Computed density and mean nearest-neighbour distance of crystals of space group Pmmm

The table below holds calculated values of density and mean nearest-neighbour distance for 11 crystals of space group Pmmm. All of them come from r2SCAN runs in the unnamed plane-wave code.

```
crystal      density (g/cm³)  mean nearest-neighbour distance (Å)
ZrHfTi2Si4             6.178                                 2.69
ZrNbB4                 6.466                                 2.03
VNi4Mo                 9.123                                 2.49
HfTa3C4               14.010                                 2.24
NiCuAgSn               9.686                                 2.66
Ni7Cu4PdSn4            9.734                                 2.61
Ni2CuSn                9.588                                 2.61
Zr3HfS8                4.827                                 2.70
TiGeO4                 5.165                                 1.91
ZnCd3O4                7.908                                 2.25
ThLaZn4                7.963                                 2.81
```

Sorting by the density leaves the mean nearest-neighbour distance without any clear pattern. Crystals that contain zirconium (3 of them) reach a mean density of 5.824 g/cm³, against 9.147 g/cm³ for the rest. The density barely separates ZnCd3O4 (7.908 g/cm³) from ThLaZn4 (7.963 g/cm³), while the mean nearest-neighbour distance does: 2.25 Å against 2.81 Å. HfTa3C4 has the highest density in the table, 14.010 g/cm³, and Zr3HfS8 the lowest, 4.827 g/cm³.